Computed effective hole mass and minimum direct gap in crystals of three elements

For this exercise I calculated the effective hole mass and minimum direct gap of 8 crystals of three elements with optB88-vdW, running SIESTA 5.4.2, and collected the results in the table below. For the structures themselves I relied on a prior relaxation with PBE+D3(BJ). The mean atomic mass in the table is not a result of the calculations. It follows from the formula alone.

| crystal | hole mass (mₑ) | mean atomic mass (u) | minimum direct gap (eV) |
|---|---|---|---|
| AlB7N8 (P-6m2) | 1.34 | 13 | 2.72 |
| SiGeN2 (P3m1) | 0.54 | 32 | 1.53 |
| MoSeS (Imm2) | 0.82 | 69 | 1.40 |
| Sn4SeS7 (Pm) | 0.73 | 65 | 1.27 |
| W2TeSe3 (P3m1) | 0.92 | 122 | 1.15 |
| Ga2SeS (P-6m2) | 0.28 | 63 | 1.05 |
| HfSnSe4 (P-3m1) | 0.50 | 102 | 1.01 |
| Hf4Se5S3 (Cm) | 0.41 | 100 | 0.43 |

No crystal in the table has an effective hole mass above that of AlB7N8 (1.34 mₑ) or below that of Ga2SeS (0.28 mₑ). A larger minimum direct gap tends to come with a larger effective hole mass here, although the pattern is not strict. Compare SiGeN2 with W2TeSe3: with minimum direct gap values of 1.53 eV and 1.15 eV, the minimum direct gap of SiGeN2 is larger. Its effective hole mass, however, is smaller, at 0.54 mₑ against 0.92 mₑ.